# Nitrogen vacancies: maximum shift of a host atom and outward shift of the neighbours from calculation

All values of maximum shift of a host atom and outward shift of the neighbours in this table come from PET-OMat-S+D3(BJ) calculations performed with UPET on 11 nitrogen vacancies.

| crystal | crystal structure | defect | max. shift of a host atom (Å) | mean outward shift of neighbours (Å) |
|---|---|---|---|---|
| Ge3Sn3N8 | C2 | N vacancy (site 2 of 4), cell of 27 atoms | 0.26 | −0.1 |
| SiGe5N8 | Pm | N vacancy (site 3 of 8), cell of 27 atoms | 0.14 | −0.1 |
| Ge3N4 | P6_3/m | N vacancy (site 2 of 2), cell of 27 atoms | 0.10 | −0.1 |
| Al2Ga3InN6 | Cm | N vacancy (next to 1 Al, 1 Ga and 2 In), cell of 35 atoms | 0.24 | −0.1 |
| Al5GaN6 | P3m1 | N vacancy (site 6 of 6), cell of 47 atoms | 0.02 | 0.0 |
| GaInN2 | Pmc2_1 | N vacancy (site 2 of 2), cell of 31 atoms | 0.21 | 0.0 |
| Al3GaIn2N6 | Cm | N vacancy (site 1 of 6), cell of 35 atoms | 0.26 | 0.0 |
| MgGeN2 | P3m1 | N vacancy (next to 1 Ge and 3 Mg), cell of 35 atoms | 0.18 | 0.0 |
| Sc3AlN4 | P-43m | N vacancy, cell of 31 atoms | 0.05 | 0.0 |
| YSc2InN4 | I-4m2 | N vacancy (next to 1 In, 3 Sc and 2 Y), cell of 31 atoms | 0.29 | 0.0 |
| Y2Sc2AlN5 | R-3m | N vacancy (next to 6 Sc), cell of 29 atoms | 0.10 | 0.1 |

Comparing the maximum shift of a host atom with the outward shift of the neighbours across the table reveals no systematic trend. Across the table, the maximum shift of a host atom ranges from 0.02 Å for the N vacancy in Al5GaN6 to 0.29 Å for the N vacancy in YSc2InN4.